Calculated ionisation energy, electron affinity and minimum direct gap of sheets that contain bismuth

Below are 7 sheets that contain bismuth with their ionisation energy, electron affinity and minimum direct gap, calculated with PBE+D3(BJ) using PySCF 2.15.1.

```
crystal,form,ionisation energy (eV),electron affinity (eV),minimum direct gap (eV)
Bi2Te3,"parallel, Te over a deeper Te",4.212,3.709,0.547
Bi2Sb4Te6Se3,single layer,5.091,4.292,1.069
Bi5SbTe9,2 layers,4.961,4.418,0.572
BiSb3Te4Se2,2 layers,4.873,4.422,0.486
Bi2Sb2Te5Se,2 layers,4.920,4.505,0.470
InBiTeSe2,single layer,5.277,4.803,0.474
BiClO,single layer,7.622,4.886,3.492
```

The range of ionisation energy runs from 4.212 eV for Bi2Te3 up to 7.622 eV for BiClO. Crystals with a higher ionisation energy tend to have a larger electron affinity as well. Bi2Sb4Te6Se3 and BiSb3Te4Se2 are an exception. Bi2Sb4Te6Se3 has a higher ionisation energy than BiSb3Te4Se2 (5.091 eV and 4.873 eV), but a smaller electron affinity (4.292 eV and 4.422 eV).